# Minimum direct gaps in a set of crystals of space group P3m1

We used VASP with PBE+rVV10L to calculate the minimum direct gaps of 13 crystals of space group P3m1. The table shows what came out. For the crystal structures we relied on a previous relaxation done with PBEsol. Only the mean atomic mass is not a calculated result here. It follows from the formula alone.

| crystal | mean atomic mass (u) | minimum direct gap (eV) |
|---|---|---|
| Si5GeC6 | 24 | 3.06 |
| Si5SnC6 | 28 | 2.30 |
| HfSi5C6 | 33 | 1.19 |
| Al2InN3 | 35 | 1.16 |
| InAlN2 | 42 | 0.94 |
| Mg2TeS | 52 | 1.49 |
| GaAl3As4 | 56 | 1.11 |
| Zn2TeS | 73 | 0.29 |
| BeCd5Se3S3 | 75 | 0.65 |
| MgCd5Se3S3 | 77 | 0.74 |
| ZnCd5Se3S3 | 80 | 0.62 |
| Cd5HgSe3S3 | 91 | 0.19 |
| Pb2SeS | 131 | 1.10 |

In general, the minimum direct gap goes down as the mean atomic mass goes up, although not in every case. Pb2SeS and Zn2TeS depart from this pattern. The mean atomic mass is higher for Pb2SeS (131 u) than for Zn2TeS (73 u), yet the minimum direct gap of Pb2SeS, at 1.10 eV, is larger than the 0.29 eV found for Zn2TeS. The 3 crystals that contain silicon have a mean minimum direct gap of 2.18 eV, compared with 0.83 eV for the others. The largest minimum direct gap we found belongs to Si5GeC6, at 3.06 eV. The smallest belongs to Cd5HgSe3S3, at 0.19 eV. It is worth remembering that some of these crystals exist only on paper, and calculations of this kind do not show which ones can be made.